For 17 crystals of three elements, the density and volume per atom were calculated with PBE, using VASP. The table collects the results. No calculation enters the mean atomic mass, which is fixed by the formula of each crystal.

```
crystal            mean atomic mass (u)  density (g/cm³)  volume per atom (Å³)
Cs3Bi2Br9 (P-3m1)                109.70             4.32                  42.2
NiCu2O3 (P6/mmm)                  38.96             6.01                  10.8
Ti2TeS (Pmma)                     63.85             4.70                  22.6
Pb5B4O11 (P1)                     62.76             6.33                  16.4
LiGeN (Cmmm)                      31.19             3.94                  13.2
Mg6CuSi (Amm2)                    29.68             2.54                  19.4
Be2SbP3 (P-3m1)                   38.78             3.71                  17.4
AlB2P3 (P31m)                     23.59             2.69                  14.6
Cd2TeI2 (P4/mmm)                 121.24             5.53                  36.4
ZrGaH3 (P6/mmm)                   32.79             3.60                  15.1
TaH3Br (Pm-3m)                    52.78             7.94                  11.0
HfB5C2 (Amm2)                     32.07             5.20                  10.2
Ga3AlAs4 (P1)                     66.98             4.69                  23.7
CoPdGe3 (P4/mmm)                  76.65             5.96                  21.3
MgMoH4 (P4/mmm)                   20.71             4.49                   7.7
MgZn5O6 (P4/mmm)                  37.27             6.13                  10.1
Zr3TiB4 (Pm)                      45.60             5.87                  12.9
```

The largest volume per atom belongs to Cs3Bi2Br9 (42.2 Å³), the smallest volume per atom to MgMoH4 (7.7 Å³). The volume per atom and the mean atomic mass tend to rise together: a larger volume per atom usually comes with a higher mean atomic mass. The tendency does not hold for Mg6CuSi and TaH3Br. The volume per atom of Mg6CuSi is larger (19.4 Å³ against 11.0 Å³), but its mean atomic mass is lower (29.68 u against 52.78 u). AlB2P3 and MgZn5O6 also break the trend. The volume per atom of AlB2P3 is larger (14.6 Å³ vs. 10.1 Å³), but its mean atomic mass is lower (23.59 u vs. 37.27 u). Volumes from PBE tend to be slightly too large, which makes the densities slightly too low.